## Crystals of space group Pmc2_1 that contain selenium: calculated density, band gap, lattice parameter a and lattice parameter b

Using CP2K 2026.2, we computed the density, band gap, lattice parameter a and lattice parameter b of 6 crystals of space group Pmc2_1 that contain selenium at the LDA level. The results are listed in the table.

| crystal | density (g/cm³) | band gap (eV) | a (Å) | b (Å) |
|---|---|---|---|---|
| MgZnSe2 | 4.3 | 1.7 | 4.05 | 7.056 |
| ZnCdSe2 | 5.7 | 0.7 | 4.08 | 7.137 |
| Ge2SeS | 5.2 | 0.4 | 3.68 | 5.674 |
| Fe2SeS | 7.4 | 0.0 | 3.27 | 5.905 |
| Ti2SeS | 5.6 | 0.0 | 3.32 | 5.975 |
| MnNiSeS | 5.7 | 0.0 | 3.67 | 5.543 |

The lattice parameter a ranges from 3.27 Å for Fe2SeS to 4.08 Å for ZnCdSe2. For the majority of entries, a crystal whose band gap is larger than that of another also has a larger lattice parameter a. For MgZnSe2 and ZnCdSe2 the trend is reversed: MgZnSe2 has the larger band gap of the two (1.7 eV against 0.7 eV), while its lattice parameter a is smaller (4.05 Å against 4.08 Å).